Table of transverse speed of sound, density and volume per atom, crystals that contain niobium

We calculated transverse speed of sound, density and volume per atom for 10 crystals that contain niobium. The runs used PET-OMAD-S in UPET. Results are in the table.

| crystal | structure | transverse speed of sound (km/s) | density (g/cm³) | volume per atom (Å³) |
|---|---|---|---|---|
| NbN | rock salt | 4.458 | 8.5 | 10.50 |
| NbW2C3 | Immm | 3.368 | 13.1 | 10.52 |
| TaNbN2 | Imm2 | 4.064 | 11.8 | 10.65 |
| TaNb2CN2 | P-6m2 | 4.089 | 10.4 | 10.87 |
| Nb2SbAsO10 | Pm | 3.107 | 4.9 | 13.19 |
| NbGa3 | I4/mmm | 2.917 | 8.1 | 15.46 |
| TaNbWMoAs8 | Cm | 2.936 | 9.3 | 17.18 |
| TaNb | P2_1/m | 1.331 | 12.9 | 17.62 |
| TaNbSb4 | P2/m | 2.681 | 9.5 | 22.17 |
| NbCu3Te4 | I-42m | 1.323 | 6.2 | 26.43 |

The transverse speed of sound of NbN is the highest in the set (4.458 km/s). The transverse speed of sound of NbCu3Te4 is the lowest (1.323 km/s). The trend is negative. Crystals whose transverse speed of sound is higher usually show a smaller volume per atom. The trend fails for TaNb2CN2 and NbW2C3. Of the two, TaNb2CN2 has the higher transverse speed of sound, at 4.089 km/s against 3.368 km/s. Yet its volume per atom of 10.87 Å³ is larger than the 10.52 Å³ of NbW2C3. Mean transverse speed of sound: 4.204 km/s for the 3 crystals that contain nitrogen, 2.523 km/s for the rest. The transverse speed of sound of TaNb is 1.331 km/s, close to the 1.323 km/s of NbCu3Te4. The volume per atom is not close: 17.62 Å³ for TaNb, 26.43 Å³ for NbCu3Te4. Not every crystal here is known to be possible to make. Some exist only on paper. Calculations of this kind do not settle that.